Point defects in crystals that contain bismuth: gap between filled and empty levels and maximum atomic spin moment

For 6 point defects in crystals that contain bismuth, we calculated the gap between filled and empty levels and maximum atomic spin moment with PBEsol, using Quantum ESPRESSO. The results are collected in the table that follows.

\begin{tabular}{lrrrr}
\hline
crystal & crystal structure & defect & gap between filled and empty levels (eV) & max. spin moment of an atom (μB) \\
\hline
Na3BiO4 & Cmmm & 6.25\% N, −0.8\% biaxial strain in the (001) plane & 0.7 & 0.7 \\
K3BiO3 & P2\_13 & Pb-doped, cell of 28 atoms & 0.4 & 0.2 \\
TiPbBi2O6 & R3 & Li interstitial, cell of 31 atoms & 0.2 & 0.1 \\
Li2NbBiO6 & R3 & Li vacancy (site 2 of 2), cell of 39 atoms & 0.0 & 0.2 \\
ScAlBi2O6 & R-3 & Pb-doped, cell of 40 atoms & 0.0 & 0.1 \\
ZrCoBi & half-Heusler & 25\% Fe & 0.0 & 1.3 \\
\hline
\end{tabular}

There is no evident pattern connecting the gap between filled and empty levels with the maximum atomic spin moment among these crystals.